Films with (10-11) faces: surface energy and mean nearest-neighbour distance

Each row of the table belongs to one of 10 films with (10-11) faces and shows its surface energy and mean nearest-neighbour distance, as UPET calculates them with PET-MAD-S 1.6.

```
crystal          crystal structure    film  surface energy (J/m²)  mean nearest-neighbour distance (Å)
TiO2(10-11)                 P3_221   7.8 Å                   0.33                               1.8080
NaSbO3(10-11)                  R-3   9.0 Å                   1.17                               2.0142
GeP3(10-11)                   R-3m  10.3 Å                   0.47                               2.2693
Ca2SF2(10-11)                P-3m1   9.0 Å                   1.33                               2.3103
In2S3(10-11)                  R-3c   8.2 Å                   0.13                               2.5470
PtTe(10-11)                   R-3m  13.5 Å                   0.80                               2.5918
MgAl2(10-11)                 P-3m1  10.1 Å                   0.77                               2.8289
GeSb2Te4(10-11)               R-3m  11.2 Å                   0.23                               2.8544
Bi(10-11)                     R-3m  11.3 Å                   0.35                               3.0743
Zr(10-11)                      hcp  14.8 Å                   1.77                               3.0799
```

The lowest surface energy belongs to In2S3(10-11) (0.13 J/m²), the highest surface energy to Zr(10-11) (1.77 J/m²). Knowing the surface energy of a crystal in this table tells us little about its mean nearest-neighbour distance.